The numbers in this table are calculated, not measured: mean nearest-neighbour distance and density for 14 crystals that contain yttrium, from SevenNet-0 runs in SevenNet. Mean atomic mass comes straight from the formula, not from the calculations.

| crystal | structure | mean atomic mass (u) | mean nearest-neighbour distance (Å) | density (g/cm³) |
|---|---|---|---|---|
| YInN2 | P4/nmm | 57.9 | 2.3144 | 6.90 |
| YScIn2O6 | R3 | 45.9 | 2.1479 | 5.69 |
| YSc2Al3O9 | Cmmm | 26.9 | 1.9275 | 4.44 |
| YScO3 | P6_3/mmc | 36.4 | 2.1228 | 4.35 |
| Y3AlInN5 | Imm2 | 47.9 | 2.3012 | 5.93 |
| YC2 | I4/mmm | 37.6 | 1.6868 | 4.44 |
| Ba2YRuO6 | Fm-3m | 56.1 | 2.2125 | 6.16 |
| Y2SiGe | Amm2 | 69.6 | 2.7811 | 5.15 |
| YGa2InO6 | R3 | 43.9 | 2.0593 | 6.07 |
| LuYAl2O6 | Pmma | 41.4 | 1.9676 | 6.68 |
| LaLu2YO6 | P-3m1 | 67.4 | 2.2120 | 7.19 |
| LaYV2O8 | I-4 | 38.1 | 1.8699 | 4.87 |
| NaYZr2O6 | Amm2 | 39.0 | 2.1077 | 4.46 |
| YAlS3 | Imma | 42.4 | 2.4769 | 3.47 |

On the whole, crystals with a higher mean atomic mass also have a higher density, though not every pair follows this. Compare Y2SiGe with LuYAl2O6: mean atomic mass is 69.6 u and 41.4 u, density is 5.15 g/cm³ and 6.68 g/cm³. So Y2SiGe has the higher mean atomic mass but the lower density. Although the atoms of Y2SiGe are heavier on average than those of LuYAl2O6, Y2SiGe is the less dense one. Its volume per atom is 22.4 Å³ compared with 10.3 Å³, and that more than makes up for the extra mass. Of all crystals in the table, LaLu2YO6 has the highest density (7.19 g/cm³) and YAlS3 the lowest density (3.47 g/cm³).